### A table of computed mean nearest-neighbour distance and work function for single layers

The table lists 12 single layers with their mean nearest-neighbour distance and work function. We calculated these values with vdW-DF-cx, using SIESTA.

| crystal | mean nearest-neighbour distance (Å) | work function (eV) |
|---|---|---|
| C | 1.439 | 4.4 |
| VPt2S6 | 2.395 | 5.8 |
| Sn3S2 | 2.609 | 4.5 |
| VWMoS6 | 2.384 | 5.8 |
| Sb | 2.862 | 3.9 |
| ZrTeSe | 2.759 | 4.9 |
| YCBr | 2.185 | 4.7 |
| NbMoSe4 | 2.572 | 5.6 |
| ReWS4 | 2.401 | 4.4 |
| TaWS4 | 2.433 | 5.9 |
| Nb2PdS6 | 2.413 | 5.7 |
| CoSBr | 2.286 | 5.5 |

In this set, the mean nearest-neighbour distance does not follow the work function in any clear way.